### Calculated density of states near the Fermi level and minimum optical phonon frequency for crystals that contain molybdenum

This table lists the density of states near the Fermi level and minimum optical phonon frequency of 11 crystals that contain molybdenum. All values were calculated with LDA in CP2K 2026.2.

| crystal | structure | DOS within 0.2 eV of the Fermi level (states/eV per atom) | min. optical phonon at Γ (cm⁻¹) |
|---|---|---|---|
| MoSnTe4 | P-6m2 | 0.352 | 10.94 |
| GaMoO4 | Cmmm | 0.236 | 97.26 |
| MoPBr | P-6m2 | 0.844 | 37.16 |
| ZrMo2 | cubic Laves | 0.544 | 170.89 |
| MoN | WC type | 0.521 | 519.95 |
| MoP | WC type | 0.371 | 417.33 |
| MoC | WC type | 0.206 | 561.17 |
| MoP2 | Cmc2_1 | 0.162 | 221.50 |
| MoB2 | P6/mmm | 0.466 | 295.40 |
| ZrMoN2 | P-6m2 | 0.577 | 139.66 |
| MoGeO4 | Cmmm | 0.426 | 94.50 |

MoPBr has the highest density of states near the Fermi level in the table, at 0.844 states/eV per atom. MoP2 has the lowest density of states near the Fermi level, at 0.162 states/eV per atom. There is no clear link between the density of states near the Fermi level and the minimum optical phonon frequency here.